Calculated outward shift of the neighbours and defect formation energy of point defects in crystals that contain boron

Using MACE with MACE-MPA-0, outward shift of the neighbours and defect formation energy were computed for 20 point defects in crystals that contain boron, and these values make up the table below.

```
crystal,crystal structure,defect,mean outward shift of neighbours (Å),defect formation energy (eV)
B2TeS2,–,"S vacancy, sheet, cell of 34 atoms",0.507,2.943
GaBSb2,R3m,"Sb-on-B antisite, cell of 28 atoms",0.479,-0.752
AlPd6BBi,P-6,"Pd vacancy (10-fold site), cell of 26 atoms",0.335,1.207
B6P5N,Cm,"P vacancy (site 3 of 3), cell of 35 atoms",0.300,3.215
Al6GaBP8,F-43m,"Al-on-P antisite (next to 1 B), cell of 32 atoms",0.246,1.978
B6PN5,P31m,"B vacancy (next to 3 N), cell of 35 atoms",0.217,1.726
AlGaB4N6,P3m1,"N vacancy (site 3 of 6), cell of 47 atoms",0.147,4.817
CrB,Cmcm,"Cr-on-B antisite, cell of 24 atoms",0.096,3.301
Fe2B,I4/mcm,"Fe-on-B antisite, cell of 24 atoms",0.080,1.582
LaRh3B2,P6/mmm,"B vacancy, cell of 35 atoms",0.079,1.049
AlBN2,P-4m2,"N vacancy, cell of 31 atoms",0.053,4.040
Ta2VB6,R-3m,"Ta-on-V antisite, cell of 36 atoms",0.027,0.075
Re3WB8,Imm2,"Re vacancy (site 2 of 2), cell of 23 atoms",0.016,5.113
FeNiB2,Amm2,"Fe-on-Ni antisite, cell of 24 atoms",-0.006,-0.462
NbMoB4,P6/mmm,"Mo-on-Nb antisite, cell of 24 atoms",-0.006,1.365
Nb5Ge3B,P6_3/mcm,"Ge vacancy, cell of 35 atoms",-0.017,2.894
LaLuRh6B4,P6/mmm,"Rh vacancy, cell of 35 atoms",-0.024,2.818
TiMn2B6,R-3m,"Mn vacancy, cell of 35 atoms",-0.032,1.963
CoNiB2,Amm2,"B vacancy (site 1 of 2), cell of 23 atoms",-0.050,0.488
B12AsP,R3m,"B-on-P antisite, cell of 56 atoms",-0.128,2.032
```

- Reading down the column, the Re vacancy in Re3WB8 has the highest defect formation energy, 5.113 eV, and the Sb-on-B antisite in GaBSb2 the lowest, -0.752 eV.
- For this set, knowing defect formation energy tells us little about outward shift of the neighbours.
- Averaged over the 4 crystals that contain nitrogen, the defect formation energy comes to 3.450 eV, compared with 1.725 eV for the rest.
- Similar defect formation energy does not guarantee similar outward shift of the neighbours, as the S vacancy in B2TeS2 (2.943 eV, 0.507 Å) and the Ge vacancy in Nb5Ge3B (2.894 eV, -0.017 Å) show.

Here the defects carry no charge, and the energies assume atoms are exchanged with the pure elements.